Calculated band gap, effective electron mass and effective hole mass are tabulated for 8 crystals that contain selenium. Calculations were done with AM05 in Elk. Relaxation of the structures was done earlier, with PBEsol, a different method. The mean atomic mass is not a calculated result. It follows from the formula.

| crystal | structure | band gap (eV) | electron mass (mₑ) | hole mass (mₑ) | mean atomic mass (u) |
|---|---|---|---|---|---|
| ScSnSe2I | I-4m2 | 0.56 | 0.192 | 0.209 | 90 |
| ScPbSe2I | I-4m2 | 0.92 | 0.248 | 2.325 | 107 |
| ZnSe | P6_3mc | 1.37 | 0.101 | 0.266 | 72 |
| Zn2SeS | P3m1 | 1.52 | 0.138 | 0.340 | 60 |
| Sr3SeO2 | P-3m1 | 1.59 | 0.455 | 0.604 | 62 |
| MgSe | rock salt | 1.82 | 0.287 | 0.349 | 52 |
| CaSe | rock salt | 1.92 | 0.378 | 0.386 | 60 |
| SrSe | rock salt | 2.12 | 0.379 | 0.417 | 83 |

At 2.325 mₑ, the effective hole mass of ScPbSe2I is the largest in the table. The smallest is that of ScSnSe2I, at 0.209 mₑ. A larger effective hole mass mostly goes with a larger effective electron mass here.

Against this trend, the effective electron mass of ScPbSe2I (0.248 mₑ) is smaller than that of CaSe (0.378 mₑ), even though the effective hole mass of ScPbSe2I (2.325 mₑ) is larger than that of CaSe (0.386 mₑ). For the series MgSe 0.349 mₑ, CaSe 0.386 mₑ, SrSe 0.417 mₑ, one element is replaced by the next heavier member of its group each time. The effective hole mass rises at every step.

Band gaps calculated with AM05 are usually smaller than measured ones.